## Formation energy and Debye temperature for a set of crystals of space group P4/mmm

PBEsol calculations performed in GPAW provide the formation energy and Debye temperature of the 9 crystals of space group P4/mmm collected here.

| crystal | formation energy (eV/atom) | elastic Debye temperature (K) |
|---|---|---|
| CaZrSeO2 | −2.5387 | 460.2 |
| K2PtF4 | −2.0846 | 206.3 |
| MgPbS2 | −0.8683 | 306.1 |
| TaPt | −0.6485 | 338.6 |
| ZrZn2Ga | −0.4659 | 411.5 |
| TiAl5Co | −0.4316 | 610.1 |
| LuAlIn2 | −0.3637 | 255.2 |
| HgPd | −0.2612 | 207.1 |
| TiRu2W | −0.2566 | 412.2 |

With 610.1 K, TiAl5Co has the highest Debye temperature of all entries, whereas the Debye temperature of K2PtF4, 206.3 K, is the lowest. The Debye temperature shows no systematic dependence on the formation energy for these crystals. HgPd and TiRu2W have nearly the same formation energy (−0.2612 eV/atom and −0.2566 eV/atom) but clearly different Debye temperatures (207.1 K and 412.2 K).